Here we compare 16 crystals of space group P3m1 by their elastic constant C33 and formation energy. The values are not measured but calculated, with PET-OMAD-S in UPET 0.3.1.

\begin{tabular}{lrr}
\hline
crystal & C33 (GPa) & formation energy (eV/atom) \\
\hline
InBN2 & 547.22 & 0.0496 \\
HfTiNb2C2N2 & 527.98 & -1.1673 \\
ScAlBN3 & 473.13 & -1.0533 \\
HfV2CN2 & 459.45 & -1.1379 \\
NbSi3C4 & 445.55 & -0.0951 \\
HfWC & 406.28 & -0.4574 \\
GaInN2 & 300.06 & -0.2402 \\
Si2GeSnC2 & 272.56 & 0.3566 \\
HfV2SiC4 & 253.77 & -0.0117 \\
TiCu & 202.43 & 0.0571 \\
Al2BAs3 & 177.15 & -0.0991 \\
CuAgPdSb & 160.75 & 0.1120 \\
Ga6As5P & 133.67 & -0.3216 \\
GaAlSb2 & 101.16 & -0.1153 \\
Cd4Hg2Se5S & 82.32 & -0.4464 \\
NaAgCl2 & 44.79 & -1.1187 \\
\hline
\end{tabular}

The elastic constant C33 and the formation energy of these crystals do not appear to be related in any clear way. Among the crystals listed, 3 contain silicon. Their formation energy averages 0.0833 eV/atom, compared with −0.4568 eV/atom for the others.